This table collects the calculated volume per atom and density of 13 crystals with the cubic perovskite structure that contain oxygen. All values come from MACE-MPA-0 calculations carried out in MACE 0.3.16.

| crystal | volume per atom (Å³) | density (g/cm³) |
|---|---|---|
| LaLuO3 | 15.1 | 7.978 |
| ZrGeO3 | 14.3 | 4.903 |
| HfCdO3 | 13.7 | 8.229 |
| EuNbO3 | 13.6 | 7.148 |
| BaTiO3 | 13.1 | 5.910 |
| SrTiO3 | 12.3 | 4.969 |
| EuTiO3 | 12.2 | 6.721 |
| LaGaO3 | 12.0 | 7.119 |
| CaTiO3 | 11.8 | 3.839 |
| MgTiO3 | 11.4 | 3.504 |
| AlSbO3 | 10.9 | 5.981 |
| CaGeO3 | 10.9 | 4.914 |
| SiPbO3 | 10.7 | 8.772 |

The largest volume per atom in the table belongs to LaLuO3, at 15.1 Å³, and the smallest to SiPbO3, at 10.7 Å³. There is no evident connection here between density and volume per atom.

Density, in g/cm³, is 1.6605 times the ratio of the mean atomic mass in u to the volume per atom in Å³. Replacing one element by the next in its group raises the volume per atom each time: MgTiO3 11.4 Å³, CaTiO3 11.8 Å³, SrTiO3 12.3 Å³, BaTiO3 13.1 Å³. With densities of 4.903 g/cm³ and 4.914 g/cm³, ZrGeO3 and CaGeO3 are hardly distinguishable by density, yet the volume per atom is 14.3 Å³ for the one and 10.9 Å³ for the other.